Below are the work function and mean nearest-neighbour distance of 12 films with (100) faces that contain titanium, each obtained from a PBEsol calculation in the unnamed code.

| crystal | crystal structure | film | work function (eV) | mean nearest-neighbour distance (Å) |
|---|---|---|---|---|
| ZrTi4N5(100) | C2/m | 4.4 Å | 4.105 | 1.932 |
| Ti2BC(100) | P2_1/m | 8.7 Å | 3.200 | 2.000 |
| ZrTi3B2C2(100) | – | 9 Å, Zr at the surface | 3.114 | 2.016 |
| TiNi4Si2Ge(100) | – | 9 Å, Ti at the surface | 3.778 | 2.335 |
| TiNiSi(100) | Pnma | 9.1 Å | 4.755 | 2.354 |
| TiPt4Si2Ge(100) | – | 7 Å, Ti at the surface | 4.346 | 2.425 |
| Ti2InNi2(100) | P4_2/mnm | 6.8 Å | 4.015 | 2.457 |
| TiTaSi4(100) | Amm2 | 7.1 Å | 4.709 | 2.467 |
| Ti2Al7Cu9(100) | – | 9 Å, Ti at the surface | 3.736 | 2.467 |
| TiW(100) | Cmmm | 6.3 Å | 3.883 | 2.619 |
| HfTi3(100) | Imm2 | 7.5 Å | 3.269 | 2.780 |
| Ti2In4Cd(100) | – | 10 Å, Cd at the surface | 3.993 | 2.889 |

Range of the mean nearest-neighbour distance: from 1.932 Å for ZrTi4N5(100) to 2.889 Å for Ti2In4Cd(100). The work function and the mean nearest-neighbour distance show no consistent connection here.